Density of states near the Fermi level, distance to the site's neighbours and change in volume per atom of point defects in crystals that contain gallium

This table gives calculated density of states near the Fermi level, distance to the site's neighbours and change in volume per atom of 9 point defects in crystals that contain gallium. The calculations were done with r2SCAN in VASP.

| crystal | crystal structure | defect | DOS within 0.4 eV of the Fermi level (states/eV per atom) | mean distance to neighbours (Å) | change in volume (%) |
|---|---|---|---|---|---|
| Nb6AlGa | Pm-3 | Pb-doped, cell of 32 atoms | 1.151 | 2.9874 | 1.54 |
| Ga2Mo2C | P6_3/mmc | 25% V | 0.453 | 2.0280 | -2.74 |
| Ga3Pd7 | C2/m | 14.3% In | 0.351 | 2.8880 | 3.95 |
| GaB2As3 | P3m1 | 25% Si | 0.168 | 2.3612 | -0.67 |
| Ga2SbAs | R3m | Si-doped, cell of 32 atoms | 0.109 | 2.3923 | -2.14 |
| GaMo2C | P6_3/mmc | Sn-doped, cell of 32 atoms | 0.569 | 2.9566 | 1.53 |
| BaMg14Ga | Amm2 | 1.79% Sn | 0.448 | 3.2376 | -0.02 |
| GaBAsP | R3m | Ge-doped, cell of 28 atoms | 0.108 | 2.2437 | -0.76 |
| ZrGa3 | I4/mmm | 16.7% Al | 0.285 | 2.9029 | -0.27 |

The distance to the site's neighbours ranges from 2.0280 Å for Ga2Mo2C with 25% V to 3.2376 Å for BaMg14Ga with 1.79% Sn. Crystals with larger distances to the site's neighbours mostly have larger changes in volume per atom as well. The trend does not always hold. BaMg14Ga with 1.79% Sn has a larger distance to the site's neighbours than Ga3Pd7 with 14.3% In (3.2376 Å against 2.8880 Å), yet its change in volume per atom is smaller: -0.02 % compared with 3.95 %.